The minimum optical phonon frequency, Poisson's ratio, longitudinal speed of sound and lattice parameter c of crystals of space group C222 that contain silicon

Below you will find 10 crystals of space group C222 that contain silicon. Their minimum optical phonon frequency, Poisson's ratio, longitudinal speed of sound and lattice parameter c were calculated with PET-OMAD-S, and UPET was the program used.

```
crystal	min. optical phonon at Γ (cm⁻¹)	Poisson's ratio	longitudinal speed of sound (km/s)	c (Å)
Hf2TiSi6	89.44	0.2421	5.95	6.7113
HfW2Si6	122.50	0.2266	6.12	6.5622
Ta2NbSi6	121.70	0.2106	6.50	6.5561
HfNb2Si6	114.32	0.2102	6.73	6.6356
Ti2TaSi6	109.56	0.2154	7.06	6.5055
TiV2Si6	138.47	0.1989	8.43	6.3642
WMo2Si6	159.91	0.2325	7.13	6.5794
TiNb2Si6	132.80	0.2060	7.60	6.5395
NbV2Si6	157.62	0.2001	8.19	6.4058
Si3GeC2	143.17	0.2240	8.59	4.7843
```

As a general pattern, the longitudinal speed of sound tends to be higher where the minimum optical phonon frequency is higher. Some crystals may not follow it. Looking closely, HfW2Si6 and Ti2TaSi6 do not fit the pattern. The minimum optical phonon frequency is 122.50 cm⁻¹ for HfW2Si6 and 109.56 cm⁻¹ for Ti2TaSi6, while the longitudinal speed of sound is 6.12 km/s for HfW2Si6 and 7.06 km/s for Ti2TaSi6, so the longitudinal speed of sound of HfW2Si6 is lower.

Looking down the column, WMo2Si6 has the highest minimum optical phonon frequency in the table (159.91 cm⁻¹), while Hf2TiSi6 has the lowest (89.44 cm⁻¹). On average, the minimum optical phonon frequency is 108.75 cm⁻¹ for the 3 crystals that contain hafnium and 137.60 cm⁻¹ for the remaining ones.